**Density, formation energy and volume per atom across crystals that contain gold**

The density, formation energy and volume per atom of 11 crystals that contain gold were calculated with PBEsol in Quantum ESPRESSO and are gathered in the table that follows. Unlike the other columns, the mean atomic mass comes from the formula alone and not from the calculations.

```
crystal                mean atomic mass (u)  density (g/cm³)  formation energy (eV/atom)  volume per atom (Å³)
Ca3Au (Pnma)                           79.3            4.185                      -0.463                  31.5
La2Al6AuPt (Cm)                        83.2            6.835                      -0.758                  20.2
Ba2Au2CS (P-6m2)                      118.8            8.581                      -0.209                  23.0
HfInAu (half-Heusler)                 163.4           12.474                      -0.441                  21.8
Ag3Au3Sn2 (Pm)                        144.0           12.776                       0.052                  18.7
Ag3Au (Cu3Au type)                    130.1           12.957                      -0.044                  16.7
ScAu2 (I4/mmm)                        146.3           13.659                      -0.849                  17.8
CaHfAu10 (P6/mmm)                     182.4           15.558                      -0.157                  19.5
InAu3 (Cu3Au type)                    176.4           16.401                      -0.117                  17.9
Au3Pb (Cu3Au type)                    199.5           16.994                       0.080                  19.5
MnAu4 (I4/m)                          168.6           17.114                      -0.068                  16.4
```

The density ranges from 4.185 g/cm³ for Ca3Au to 17.114 g/cm³ for MnAu4. Crystals with a higher mean atomic mass tend to have a higher density as well, though the trend is not strict. Not every pair follows it, however. For HfInAu the mean atomic mass is 163.4 u and for Ag3Au it is 130.1 u, so HfInAu has the higher mean atomic mass, but its density of 12.474 g/cm³ is lower than the 12.957 g/cm³ found for Ag3Au. The lower density of HfInAu comes entirely from the space its atoms occupy. At 21.8 Å³ per atom, compared with 16.7 Å³ for Ag3Au, the larger volume more than offsets the heavier atoms.